Maximum zone-centre phonon frequency without LO shift, mean nearest-neighbour distance and minimum optical phonon frequency of crystals that contain indium

Below are the maximum zone-centre phonon frequency without LO shift, mean nearest-neighbour distance and minimum optical phonon frequency of 12 crystals that contain indium. They were calculated with MACE-MPA-0. The program was MACE 0.3.16. The formula of each crystal gives its mean atomic mass. No calculation is involved in that value.

```
crystal             mean atomic mass (u)  max. phonon at Γ, no LO shift (cm⁻¹)  mean nearest-neighbour distance (Å)  min. optical phonon at Γ (cm⁻¹)
Al4InBN6 (Cm)                      26.47                                 870.6                               1.8094                             -352
InB3P4 (P-4m2)                     33.89                                 524.9                               2.0570                               74
Sc6ZnInC2 (P4/mmm)                 47.40                                 448.0                               2.4361                               98
ScInCdO4 (R3m)                     48.03                                 540.4                               2.1388                               56
AlGaIn2O4 (P-6m2)                  48.79                                 585.5                               2.0805                               28
La2InRuO6 (I4/m)                   58.97                                 629.8                               2.1398                             -166
HfIn3N4 (Pm-3m)                    72.37                                 399.7                               2.3457                               66
La2GaInNi8 (P-6m2)                 77.66                                 292.8                               2.5366                               30
In3SbP2 (Imm2)                     88.03                                 309.1                               2.6199                               53
In4B2Sb3As3 (C2)                   89.25                                 396.4                               2.3732                               42
In6SiS (P-6m2)                     93.63                                 268.3                               2.6937                              -55
In3Sb2As (Imm2)                   110.48                                 197.8                               2.7484                               46
```

No clear link between the minimum optical phonon frequency and the maximum zone-centre phonon frequency without LO shift appears in this table. The minimum optical phonon frequency ranges from -352 cm⁻¹ for Al4InBN6 to 98 cm⁻¹ for Sc6ZnInC2.

In the table, a negative phonon frequency stands for an imaginary frequency. An imaginary frequency means that the structure is not stable in this form. Calculations of this kind do not show whether these crystals can be made. Some of them exist only on paper.